Data on density, mean nearest-neighbour distance and effective hole mass for crystals of four elements

For 17 crystals of four elements, the table reports density, mean nearest-neighbour distance and effective hole mass. All entries come from r2SCAN calculations run in the unnamed plane-wave code.

| crystal | structure | density (g/cm³) | mean nearest-neighbour distance (Å) | hole mass (mₑ) |
|---|---|---|---|---|
| KNaH2Se2 | Pm | 2.7 | 1.94 | 0.814 |
| Mg2Cd2HgTe5 | C2 | 5.3 | 2.81 | 0.292 |
| TiSiSn2O8 | P3m1 | 2.5 | 1.74 | 3.095 |
| Mg4TeSe2S | P3m1 | 3.2 | 2.56 | 0.532 |
| Mg4Cu4AsP3 | P-43m | 4.3 | 2.52 | 0.246 |
| AlGaAsP | Cm | 3.9 | 2.39 | 0.255 |
| GaAg2BTe4 | I-4 | 6.1 | 2.46 | 0.232 |
| NaZn2AlTe4 | I-42m | 4.6 | 2.68 | 0.355 |
| Lu5Y2GaN8 | P4/mmm | 9.6 | 2.31 | 0.306 |
| Zn3Be3Te4Se2 | P1 | 5.2 | 2.39 | 0.322 |
| K5BaSrSb3 | I-4m2 | 3.0 | 3.58 | 0.719 |
| HfCd2SnO6 | C2/m | 8.3 | 2.08 | 2.010 |
| PbSb2S3O3 | Cm | 5.8 | 2.21 | 1.252 |
| La2YSc3O9 | P4/mmm | 5.5 | 2.17 | 0.745 |
| AlGaInP3 | P3m1 | 3.8 | 2.39 | 0.272 |
| MgTaNbO6 | P-42_1m | 6.4 | 1.99 | 1.962 |
| AlCd2AgTe4 | P1 | 5.5 | 2.69 | 0.513 |

Lu5Y2GaN8 has the highest density in the table, at 9.6 g/cm³, and TiSiSn2O8 the lowest, at 2.5 g/cm³. Between density and mean nearest-neighbour distance, the table shows no evident link.